Crystals of space group I4mm, with calculated mean nearest-neighbour distance, density and formation energy

For 15 crystals of space group I4mm we calculated the mean nearest-neighbour distance, density and formation energy with PBEsol, using Quantum ESPRESSO, and collected the results in the table below. The column with the mean atomic mass was not calculated. It is simply worked out from the chemical formula.

```
crystal         mean nearest-neighbour distance (Å)  density (g/cm³)  mean atomic mass (u)  formation energy (eV/atom)
Sn3TeSeS                                       2.84              6.0                  99.1                      -0.359
Pd3W2MoSi3                                     2.62             11.2                  96.3                      -0.100
W2MoSi3Ge3                                     2.61             10.0                  85.1                      -0.285
Al3CuRu                                        2.56              6.1                  49.1                      -0.422
CoNi2Mo2                                       2.50              9.9                  73.6                       0.074
CoNiRu                                         2.48             10.6                  72.9                       0.152
YSc2In2N5                                      2.25              6.4                  47.8                      -1.096
Ba2Zr3NbPb2O12                                 2.21              7.3                  62.4                      -2.828
Ba2ZrNb3Pb2O12                                 2.19              7.6                  62.5                      -2.618
Ba3TaRhO7                                      2.16              7.6                  67.3                      -2.530
Zr2TiSnPb4O12                                  2.09              8.3                  68.5                      -2.236
KLaRuO4                                        2.09              6.1                  49.0                      -2.036
YAlGaN3                                        2.01              5.7                  37.9                      -0.918
MgTi2PbO6                                      1.93              5.5                  42.3                      -2.613
TaVO5                                          1.80              4.4                  44.6                      -2.435
```

Across the table, a higher mean atomic mass tends to go with a higher density. Sn3TeSeS and Ba2ZrNb3Pb2O12 are an example where the tendency fails: the mean atomic mass of Sn3TeSeS is higher (99.1 u against 62.5 u), and still its density, 6.0 g/cm³, is lower than the 7.6 g/cm³ found for Ba2ZrNb3Pb2O12. The lower density of Sn3TeSeS comes from the space its atoms occupy. Its volume per atom is 27.269 Å³, while for Ba2ZrNb3Pb2O12 it is 13.630 Å³, and this outweighs the heavier atoms of Sn3TeSeS. On average, the density is 10.4 g/cm³ for the 3 crystals that contain molybdenum, and 6.8 g/cm³ for the rest. Pd3W2MoSi3 has the highest density in the table, at 11.2 g/cm³. The lowest density belongs to TaVO5, at 4.4 g/cm³.